Computed substitution energy and distance to the site's neighbours for cadmium-doped crystals

The table below gives the substitution energy and distance to the site's neighbours of 20 cadmium-doped crystals. All values were obtained from PBE calculations carried out in Quantum ESPRESSO 7.5.

\begin{tabular}{lrrrr}
\hline
crystal & crystal structure & defect & substitution energy (eV) & mean distance to neighbours (Å) \\
\hline
AlF3 & Cmcm & Cd-doped, cell of 24 atoms & 8.958 & 2.159 \\
LiF & I4/mmm & Cd-doped, +0.5\% biaxial strain in the (001) plane, cell of 32 atoms & 5.721 & 2.455 \\
YAl3N4 & C2/m & Cd-doped, cell of 32 atoms & 4.488 & 2.367 \\
LiNbO3 & R-3 & Cd-doped, cell of 40 atoms & 3.651 & 2.314 \\
AlGaIn2N4 & I-4 & Cd-doped, cell of 32 atoms & 3.451 & 2.254 \\
AlIn3O6 & R3 & Cd-doped, cell of 40 atoms & 2.832 & 2.323 \\
LiAuS & Fddd & Cd-doped, cell of 24 atoms & 2.644 & 2.816 \\
Ru3Re & P6\_3/mmc & Cd-doped, cell of 24 atoms & 2.272 & 2.772 \\
Sc2GaInN4 & I4/mmm & Cd-doped, cell of 32 atoms & 1.725 & 2.389 \\
InCuO2 & P6\_3/mmc & Cd-doped, cell of 32 atoms & 1.724 & 2.314 \\
AlNi & R-3m & Cd-doped, cell of 32 atoms & 1.600 & 2.699 \\
InAgSe2 & I-42d & Cd-doped, cell of 32 atoms & 0.656 & 2.665 \\
AlCuTe2 & I-42d & Cd-doped, cell of 32 atoms & 0.524 & 2.817 \\
ZnAl3 & Cu3Au type & Cd-doped, cell of 32 atoms & 0.473 & 2.914 \\
Zn6SeS5 & P3m1 & Cd-doped, cell of 36 atoms & 0.430 & 2.530 \\
MgZn3Hg2S6 & Cm & Cd-doped, cell of 24 atoms & 0.412 & 2.534 \\
BaHg & CsCl type & Cd-doped, cell of 32 atoms & 0.411 & 3.672 \\
In & bcc & Cd-doped, cell of 32 atoms & -0.041 & 3.247 \\
Ti2GaAs3 & P-6m2 & Cd-doped, cell of 24 atoms & -0.186 & 2.927 \\
Ag & P6\_3/mmc & Cd-doped, cell of 36 atoms & -0.299 & 2.952 \\
\hline
\end{tabular}

Of the crystals considered, Cd-doped BaHg has the largest distance to the site's neighbours, at 3.672 Å, whereas Cd-doped AlF3, at 2.159 Å, has the smallest. Crystals with a larger distance to the site's neighbours generally have a lower substitution energy. This tendency is not without exceptions. Cd-doped LiAuS has a larger distance to the site's neighbours than Cd-doped Zn6SeS5 (2.816 Å against 2.530 Å), yet its substitution energy is higher (2.644 eV against 0.430 eV). Of the crystals in the table, 3 contain oxygen. Their mean distance to the site's neighbours is 2.317 Å, whereas the remaining crystals average 2.716 Å.

In each case the defect carries no charge, and the energy is referenced to exchange of atoms with the pure elements.